The maximum atomic spin moment and work function of 6 films that contain nickel were computed at the PBEsol level with VASP 6.6.1. The table below gives the results.

| crystal | crystal structure | film | max. spin moment of an atom (μB) | work function (eV) |
|---|---|---|---|---|
| Ni2Ag2Au(100) | – | 8 Å, Au at the surface | 0.38 | 5.1 |
| Fe2Ni3PdB3(010) | – | 8 Å, Pd at the surface | 1.75 | 4.5 |
| FeNi2Pt2(10-11) | R-3m | 9.1 Å | 2.80 | 5.2 |
| FeCo2Ni4(11-20) | R-3m | 3.7 Å | 2.87 | 4.5 |
| FeNi(110) | P4/mmm | 14.0 Å | 2.91 | 4.7 |
| MnFe3NiPt(110) | P4mm | 5.4 Å | 3.67 | 4.8 |

The work function and the maximum atomic spin moment showed no evident connection across these crystals. The maximum atomic spin moment was largest for MnFe3NiPt(110), with 3.67 μB, and smallest for Ni2Ag2Au(100), with 0.38 μB.